## Calculated defect formation energy, density of states near the Fermi level and maximum shift of a host atom for hydrogen interstitials

This entry recorded the defect formation energy, density of states near the Fermi level and maximum shift of a host atom of 7 hydrogen interstitials. All values were calculated at the PBEsol level with the unnamed code.

\begin{tabular}{lrrrrr}
\hline
crystal & crystal structure & defect & defect formation energy (eV) & DOS within 0.4 eV of the Fermi level (states/eV per atom) & max. shift of a host atom (Å) \\
\hline
TaW2Mo2C5 & P3m1 & H interstitial, cell of 41 atoms & -0.1 & 0.27 & 0.035 \\
TiTaSi4 & Amm2 & H interstitial, cell of 31 atoms & 1.3 & 0.43 & 0.178 \\
TiVO4 & P-42\_1m & H interstitial, cell of 25 atoms & -0.3 & 0.38 & 0.269 \\
NiBi & NiAs type & H interstitial, cell of 33 atoms & 0.4 & 0.60 & 0.174 \\
NbMoN2 & P-6m2 & H interstitial, cell of 37 atoms & 1.3 & 0.42 & 0.062 \\
Ti2CN & Pmmn & H interstitial, cell of 33 atoms & 1.3 & 0.29 & 0.114 \\
ScAl & R-3m & H interstitial, +4.5\% biaxial strain in the (111) plane, cell of 33 atoms & -0.1 & 0.63 & 0.340 \\
\hline
\end{tabular}

- The table showed a tendency for crystals of higher density of states near the Fermi level to have a larger maximum shift of a host atom.
- Compared with the H interstitial in TiVO4, the H interstitial in NiBi had a higher density of states near the Fermi level, 0.60 states/eV per atom against 0.38 states/eV per atom, but a smaller maximum shift of a host atom, 0.174 Å against 0.269 Å, contrary to the tendency.
- The largest maximum shift of a host atom was calculated for the H interstitial in ScAl, at 0.340 Å, and the smallest maximum shift of a host atom for the H interstitial in TaW2Mo2C5, at 0.035 Å.

Only neutral defects were considered, and the energies assumed exchange of atoms with the pure elements.